The table covers 15 crystals that contain tin. Its columns give the maximum zone-centre phonon frequency without LO shift and elastic constant C44, as calculated with PET-OMat-S in UPET.

| crystal | structure | max. phonon at Γ, no LO shift (cm⁻¹) | C44 (GPa) |
|---|---|---|---|
| AuSnBi | P3m1 | 125 | 13 |
| CoPdSn2 | P-3m1 | 218 | 73 |
| Si2Ge3Sn2C | R3m | 534 | 32 |
| LaFe3Sn2 | P6/mmm | 258 | 44 |
| GeSn4C3 | P-4m2 | 542 | 56 |
| CuPtSn2 | P-3m1 | 217 | 38 |
| Zr4Sn2CN | P-3m1 | 561 | 83 |
| Y2ZnPdSn4 | P4/mmm | 192 | 29 |
| Ge4SnPb | P3m1 | 239 | 23 |
| Ti2SnP | P6_3/mmc | 418 | 87 |
| Ti6SiSnB | P-6 | 554 | 95 |
| AuSn2Sb | P-3m1 | 107 | 13 |
| MnGa2SnO6 | P-6m2 | 684 | 49 |
| Cu5AgSn6 | R-3 | 203 | 30 |
| Co2CuAuSn2 | P-3m1 | 212 | 11 |

Ti6SiSnB has the highest elastic constant C44 in the table (95 GPa). The lowest belongs to Co2CuAuSn2 (11 GPa). The table shows a tendency. The higher the maximum zone-centre phonon frequency without LO shift, the higher the elastic constant C44, in most cases. Si2Ge3Sn2C and CoPdSn2 are an exception. Si2Ge3Sn2C has the higher maximum zone-centre phonon frequency without LO shift (534 cm⁻¹ against 218 cm⁻¹). Yet its elastic constant C44 is lower, at 32 GPa against 73 GPa. CoPdSn2 and CuPtSn2 have nearly the same maximum zone-centre phonon frequency without LO shift, 218 cm⁻¹ and 217 cm⁻¹. Their elastic constant C44 differs clearly, at 73 GPa and 38 GPa.